### On the lattice parameter a, formation energy and Drude plasma energy of crystals of space group Pmm2

Calculations with PBEsol in Quantum ESPRESSO 7.5 yield the lattice parameter a, formation energy and Drude plasma energy of 6 crystals of space group Pmm2, which the table collects.

| crystal | a (Å) | formation energy (eV/atom) | Drude plasma energy (eV) |
|---|---|---|---|
| InAu3 | 3.3492 | -0.11 | 7.57 |
| AgAu3 | 2.8813 | -0.03 | 8.28 |
| CuAu3 | 2.8797 | 0.01 | 8.19 |
| Au3Pd | 2.8539 | -0.05 | 6.71 |
| TaMoCN | 2.8301 | -0.70 | 2.39 |
| TaVCN | 2.7559 | -0.74 | 4.21 |

The formation energy and the Drude plasma energy mostly rise together: crystals with a higher formation energy usually show a higher Drude plasma energy. Compare CuAu3 and AgAu3: the first has the higher formation energy, 0.01 eV/atom against -0.03 eV/atom, but its Drude plasma energy is lower, 8.19 eV against 8.28 eV. With 8.28 eV, AgAu3 has the highest Drude plasma energy of all, while the Drude plasma energy of TaMoCN, 2.39 eV, is the lowest in the table.